Calculations with PW91 in SIESTA gave density, lattice parameter b and volume per atom for 6 crystals of space group Imm2 that contain carbon, as tabulated below.

```
crystal      density (g/cm³)  b (Å)  volume per atom (Å³)
ZrHf2CN2              11.050   4.60                 12.23
Hf2MoCN2              11.776   4.52                 11.59
HfTa2Nb2C5            11.324   4.51                 11.53
Hf2TiCN2              10.766   4.52                 11.44
HfTaNb2MoC5           10.233   4.50                 11.38
HfNb2Mo2C5             9.123   4.48                 11.22
```

The largest volume per atom in the table belongs to ZrHf2CN2 at 12.23 Å³, the smallest to HfNb2Mo2C5 at 11.22 Å³. In most pairs of crystals, the one with the larger volume per atom also has the larger lattice parameter b. Compare HfTa2Nb2C5 and Hf2TiCN2: HfTa2Nb2C5 has the larger volume per atom (11.53 Å³, 11.44 Å³), yet its lattice parameter b of 4.51 Å is smaller than that of Hf2TiCN2, 4.52 Å. The 3 crystals that contain niobium have a mean volume per atom of 11.38 Å³. The others average 11.75 Å³.